The values in this table were calculated, not taken from elsewhere: elastic constant C13 and shear modulus for 10 crystals that contain scandium, from PBE runs in the unnamed code.

<table>
<tr><th>crystal</th><th>C13 (GPa)</th><th>shear modulus (GPa)</th></tr>
<tr><td>ScTl3C3 (P6_3/mmc)</td><td>38.1</td><td>36.3</td></tr>
<tr><td>Sc3Al2N5 (I4/mmm)</td><td>129.1</td><td>157.8</td></tr>
<tr><td>ScAlGa2O6 (R3)</td><td>107.1</td><td>87.5</td></tr>
<tr><td>Sc3Ga5N8 (P3m1)</td><td>99.3</td><td>66.0</td></tr>
<tr><td>Sc4Se3O3 (R32)</td><td>68.7</td><td>39.4</td></tr>
<tr><td>YScSi (I4/mmm)</td><td>37.3</td><td>49.2</td></tr>
<tr><td>Y2ScAlN4 (I4/mmm)</td><td>99.3</td><td>126.9</td></tr>
<tr><td>Sr2ScVO6 (I4/m)</td><td>102.8</td><td>49.8</td></tr>
<tr><td>ScIn3C3 (P6_3/mmc)</td><td>51.5</td><td>67.2</td></tr>
<tr><td>Sc3GaO6 (R-3)</td><td>68.9</td><td>73.5</td></tr>
</table>

The shear modulus ranged from 36.3 GPa for ScTl3C3 up to 157.8 GPa for Sc3Al2N5. Crystals with a higher shear modulus mostly had a higher elastic constant C13 as well. Sc3GaO6 and Sr2ScVO6 did not fit this. The shear modulus of Sc3GaO6 was higher (73.5 GPa against 49.8 GPa), but its elastic constant C13 was lower, 68.9 GPa against 102.8 GPa. For the 3 crystals that contain aluminium, the shear modulus averaged 124.1 GPa, compared with 54.5 GPa for the remaining ones.